Crystals of four elements, calculated effective electron mass, density and static permittivity

Calculated with r2SCAN+D3(BJ) in the unnamed plane-wave code: effective electron mass, density and static permittivity for 12 crystals of four elements.

```
crystal     structure  electron mass (mₑ)  density (g/cm³)  static relative permittivity
La2MgHfO6         R-3               2.464            7.402                         71.05
Th2SiGeO8       I-4m2               0.744            6.920                         13.09
SrPtTeO6         P312               2.556            6.640                          8.57
CaBiAsO6         P312               0.457            5.991                         11.14
AlGaInN3           Cc               0.209            5.788                         10.15
CaMgSn2O6          R3               0.342            5.453                         10.10
Zn2AlAgSe4      I-42m               0.144            5.186                          9.01
Zn2AlAgS4       I-42m               0.220            4.075                          8.12
Al2CuAgS4       I-42m               0.251            3.785                          7.72
Sc2CuAgS4       I-42m               1.454            3.681                          9.79
MgCu2SiS4       I-42m               0.305            3.496                          8.14
Mg2AlAgS4       I-42m               0.263            2.993                          6.77
```

Crystals with a higher static permittivity mostly have a higher density, with some exceptions. One exception: the static permittivity of CaMgSn2O6 is higher than that of SrPtTeO6, 10.10 against 8.57, yet its density, 5.453 g/cm³, is lower than 6.640 g/cm³. The highest static permittivity belongs to La2MgHfO6 (71.05), the lowest static permittivity to Mg2AlAgS4 (6.77).